### Density of states near the Fermi level and volume per atom in crystals that contain tungsten

Calculations with PBEsol in VASP give the density of states near the Fermi level and volume per atom shown here. The set holds 17 crystals that contain tungsten. The mean atomic mass is not a calculated result. It follows from the formula.

```
crystal     structure  DOS within 0.2 eV of the Fermi level (states/eV per atom)  volume per atom (Å³)  mean atomic mass (u)
Ni2CuW        Heusler                                                      0.860                 11.89                    91
TaRuW            Amm2                                                      0.823                 15.61                   155
TaW            P2_1/m                                                      0.738                 16.53                   182
Ta2WMo           Immm                                                      0.695                 16.44                   160
HfNbW2C4         Pmm2                                                      0.618                 11.11                    86
TiWSi4           Amm2                                                      0.529                 13.79                    57
WS2            rutile                                                      0.517                 17.99                    83
NbWSiGe          Pmm2                                                      0.508                 15.69                    94
Ti4WN5           Immm                                                      0.438                  9.43                    45
NbWC2            R-3m                                                      0.428                 10.70                    75
NbAlWC          P-3m1                                                      0.410                 13.67                    79
Ti2W2Si3Ge       Pmm2                                                      0.408                 14.61                    78
VW2CN2             Cm                                                      0.341                  9.64                    76
Zr4WC5           R-3m                                                      0.238                 12.15                    61
W2MoSi3Ge3       I4mm                                                      0.176                 14.12                    85
MnWB8            P2/m                                                      0.154                  7.85                    33
LiW2O6          Fm-3m                                                      0.145                 12.52                    52
```

Of all the crystals here, WS2 has the largest volume per atom. Its value is 17.99 Å³. The smallest volume per atom is that of MnWB8, 7.85 Å³. Look at volume per atom and mean atomic mass side by side. A larger volume per atom usually comes with a higher mean atomic mass. TiWSi4 goes against this. Its volume per atom is larger than that of HfNbW2C4, 13.79 Å³ against 11.11 Å³. Yet its mean atomic mass is lower: 57 u against 86 u. The same happens with Ti2W2Si3Ge and Ni2CuW. Here Ti2W2Si3Ge has a larger volume per atom (14.61 Å³, compared with 11.89 Å³ for Ni2CuW). Its mean atomic mass, however, is lower. The values are 78 u for Ti2W2Si3Ge and 91 u for Ni2CuW. Group the crystals by whether they contain tantalum. There are 3 that do, with a mean volume per atom of 16.19 Å³. The others have a mean of 12.51 Å³. A similar volume per atom does not mean a similar mean atomic mass. TaRuW and NbWSiGe show this: 15.61 Å³ and 15.69 Å³, but 155 u and 94 u.